### Point defects in crystals that contain titanium, with maximum atomic spin moment and gap between filled and empty levels

Below are 9 point defects in crystals that contain titanium, each with its maximum atomic spin moment and gap between filled and empty levels as calculated with PBE0 in the unnamed code. Structure relaxation was done separately, with PBE.

| crystal | crystal structure | defect | max. spin moment of an atom (μB) | gap between filled and empty levels (eV) |
|---|---|---|---|---|
| BaSrTi2O6 | P4mm | Fe-doped, cell of 30 atoms | 3.46 | 0.0 |
| ZrTiPb2O6 | Pmm2 | Zr-on-Pb antisite, cell of 30 atoms | 0.55 | 1.1 |
| La2Ti2O7 | Cmc2_1 | F interstitial, cell of 45 atoms | 0.56 | 3.2 |
| TiVP4O14 | P1 | V-on-P antisite (site 2 of 4), cell of 40 atoms | 0.80 | 3.7 |
| TiSe2O6 | P2_1/c | Sb-doped, cell of 36 atoms | 0.16 | 1.7 |
| Ti4Bi2O11 | C2/m | Si-doped, cell of 34 atoms | 0.11 | 2.8 |
| TiO2 | P3_121 | Ti vacancy, cell of 26 atoms | 0.36 | 1.8 |
| BaTi2PbO6 | Imm2 | 25% Fe | 3.26 | 1.7 |
| Zr2HfTiSi4O16 | C2 | Si vacancy (site 1 of 3), cell of 23 atoms | 0.75 | 3.2 |

The maximum atomic spin moment ranges from 0.11 μB for Si-doped Ti4Bi2O11 up to 3.46 μB for Fe-doped BaSrTi2O6. No clear link between the maximum atomic spin moment and the gap between filled and empty levels shows up in these rows. The maximum atomic spin moment of the Zr-on-Pb antisite in ZrTiPb2O6 is 0.55 μB, that of the F interstitial in La2Ti2O7 0.56 μB, close to each other. Yet the gap between filled and empty levels is 1.1 eV for the Zr-on-Pb antisite in ZrTiPb2O6 and 3.2 eV for the F interstitial in La2Ti2O7.